Longitudinal speed of sound and lattice parameter c computed for crystals of space group I-4 that contain sulfur

This table holds longitudinal speed of sound and lattice parameter c for 13 crystals of space group I-4 that contain sulfur, each obtained from r2SCAN calculations run in GPAW.

```
crystal	longitudinal speed of sound (km/s)	c (Å)
ZnCu2SiS4	5.84	10.3557
Al4SeC2S	8.13	9.7472
ZnAlCdAgS4	4.90	10.7011
ZnAg2SiS4	4.69	10.1978
Li2ZnSiS4	5.63	10.0263
NaSrLiGeS4	4.71	7.6654
InTlAg2S4	3.69	11.4949
In2CdS4	3.56	11.1562
ZnInCdCuS4	4.78	11.1077
ZnBeGaCuS4	6.11	10.3450
GeSnS4	3.24	9.4138
Ga4Ge2SeS	4.85	11.4709
AlGaAg2S4	4.76	10.3775
```

No clear relation between longitudinal speed of sound and lattice parameter c appears in this table. Al4SeC2S has the highest longitudinal speed of sound in the table, 8.13 km/s, and GeSnS4 the lowest, 3.24 km/s.